We calculated the band gap, density, lattice parameter a and effective electron mass of 6 crystals of space group P-43m. The method was rSCAN. The program was VASP 6.6.1. The results are collected in the table below.

```
crystal      band gap (eV)  density (g/cm³)   a (Å)  electron mass (mₑ)
LiGaF4                 6.4             3.46  4.1829                 0.7
Al4Sb3As               1.1             4.10  6.0558                 0.2
InB3N4                 3.9             5.25  4.0050                 0.8
Ti4PdPt3Si4            1.0             8.21  5.8606                 0.5
Ta4Fe4BiSb3            1.0            12.03  5.9433                 0.4
Ta4Fe4Bi3Sb            1.1            13.00  6.0063                 0.4
```

The lattice parameter a and the effective electron mass tend to move in opposite directions. Where the lattice parameter a is larger, the effective electron mass is usually smaller. A few crystals may not follow this. Let us compare averages. The 3 crystals that contain antimony have a mean effective electron mass of 0.3 mₑ. The rest have a mean effective electron mass of 0.7 mₑ.